Films with (100) faces that contain oxygen: minimum direct gap and ionisation energy

Here you find calculated minimum direct gap and ionisation energy for 12 films with (100) faces that contain oxygen. The method is r2SCAN, and the program is VASP. Structure relaxation was a separate step. It used another method, PBE.

<table>
<tr><th>crystal</th><th>crystal structure</th><th>film</th><th>minimum direct gap (eV)</th><th>ionisation energy (eV)</th></tr>
<tr><td>Al2O3(100)</td><td>C2/m</td><td>11.6 Å</td><td>5.14</td><td>7.3</td></tr>
<tr><td>ScAlO3(100)</td><td>C2/m</td><td>12.5 Å</td><td>4.95</td><td>6.8</td></tr>
<tr><td>ZrO2(100)</td><td>P4_2/nmc</td><td>3.6 Å</td><td>4.16</td><td>6.6</td></tr>
<tr><td>HfO2(100)</td><td>P4_2/nmc</td><td>9.0 Å</td><td>3.74</td><td>5.3</td></tr>
<tr><td>LaVO4(100)</td><td>I4_1/amd</td><td>7.5 Å</td><td>3.68</td><td>7.3</td></tr>
<tr><td>AlGaO3(100)</td><td>–</td><td>12 Å, Al at the surface</td><td>3.63</td><td>7.2</td></tr>
<tr><td>SiO2(100)</td><td>P4_12_12</td><td>12.7 Å</td><td>2.92</td><td>7.2</td></tr>
<tr><td>AlGa2InO6(100)</td><td>–</td><td>12 Å, In at the surface</td><td>2.82</td><td>6.9</td></tr>
<tr><td>TiO2(100)</td><td>rutile</td><td>13.9 Å</td><td>2.57</td><td>8.0</td></tr>
<tr><td>Sr2MgWO6(100)</td><td>I4/m</td><td>8.4 Å</td><td>2.13</td><td>5.5</td></tr>
<tr><td>NbVO5(100)</td><td>Pmn2_1</td><td>9.3 Å</td><td>2.04</td><td>7.1</td></tr>
<tr><td>Ti2SO3(100)</td><td>–</td><td>9 Å, S at the surface</td><td>0.31</td><td>6.5</td></tr>
</table>

Of all crystals in the table, Al2O3(100) has the largest minimum direct gap (5.14 eV). Ti2SO3(100) has the smallest minimum direct gap (0.31 eV). Plot minimum direct gap against ionisation energy for these crystals. The points show no clear pattern.